### Crystals of two elements, calculated mean nearest-neighbour distance and maximum zone-centre phonon frequency without LO shift

Set: 12 crystals of two elements. Quantities: mean nearest-neighbour distance and maximum zone-centre phonon frequency without LO shift. Source: MACE-MPA-0 calculations in MACE 0.3.16. The mean atomic mass is not a calculated result. It follows from the formula.

| crystal | structure | mean atomic mass (u) | mean nearest-neighbour distance (Å) | max. phonon at Γ, no LO shift (cm⁻¹) |
|---|---|---|---|---|
| Al2O3 | P-3m1 | 20 | 1.8732 | 696.14 |
| ZrO2 | P2_1/c | 41 | 2.1102 | 683.44 |
| Na3N | ReO3 type | 21 | 2.3781 | 372.85 |
| Ti5Ir3 | P4/mmm | 102 | 2.6861 | 346.18 |
| Al5Ni | Amm2 | 32 | 2.6376 | 324.46 |
| Cr3Re7 | P3m1 | 146 | 2.5998 | 214.93 |
| ZrIr3 | Cu3Au type | 167 | 2.8213 | 191.99 |
| AlAg | CsCl type | 67 | 2.8002 | 154.71 |
| GaSb2 | Pa-3 | 104 | 2.8279 | 148.62 |
| IrRu | P4/mmm | 147 | 2.7136 | 139.02 |
| CuSn4 | Ccce | 108 | 2.7899 | 135.95 |
| InSn3 | Cu3Au type | 118 | 3.3864 | 96.92 |

Of all entries, Al2O3 shows the highest maximum zone-centre phonon frequency without LO shift, 696.14 cm⁻¹. At the other end is InSn3, with 96.92 cm⁻¹. In most cases, where the mean nearest-neighbour distance is larger, the maximum zone-centre phonon frequency without LO shift is lower. ZrIr3 goes against this. Its mean nearest-neighbour distance is larger than that of IrRu (2.8213 Å against 2.7136 Å). Yet its maximum zone-centre phonon frequency without LO shift is higher (191.99 cm⁻¹ against 139.02 cm⁻¹). Ti5Ir3 and Cr3Re7 are another exception. Ti5Ir3 has the larger mean nearest-neighbour distance, 2.6861 Å against 2.5998 Å. Yet its maximum zone-centre phonon frequency without LO shift is higher, 346.18 cm⁻¹ against 214.93 cm⁻¹.